The values in the table were not taken from experiment but calculated with rSCAN in GPAW: they gave the distance to the site's neighbours and change in volume per atom of 8 point defects in crystals that contain aluminium.

```
crystal	crystal structure	defect	mean distance to neighbours (Å)	change in volume (%)
AlRu	CsCl type	25% Nb	2.63	4.692
Nb2AlC	P6_3/mmc	25% Sn	3.06	2.368
HfAl2	cubic Laves	25% Au	2.62	0.929
Al3AsP2	P3m1	Ge-doped, cell of 24 atoms	2.42	0.158
AlGa2AsP2	P3m1	Si-doped, cell of 24 atoms	2.33	-0.540
Al2SbAs	P3m1	16.7% Zn	2.50	-0.556
AlF3	ReO3 type	Ti-doped, cell of 32 atoms	1.95	-1.457
YAlAsP	Pmm2	25% Si	2.37	-1.469
```

On the whole, the distance to the site's neighbours was larger where the change in volume per atom was larger. For AlRu with 25% Nb compared with Nb2AlC with 25% Sn, the tendency was reversed. The change in volume per atom was 4.692 % against 2.368 %, while the distance to the site's neighbours was 2.63 Å against 3.06 Å, so AlRu with 25% Nb had the larger change in volume per atom and still the smaller distance to the site's neighbours.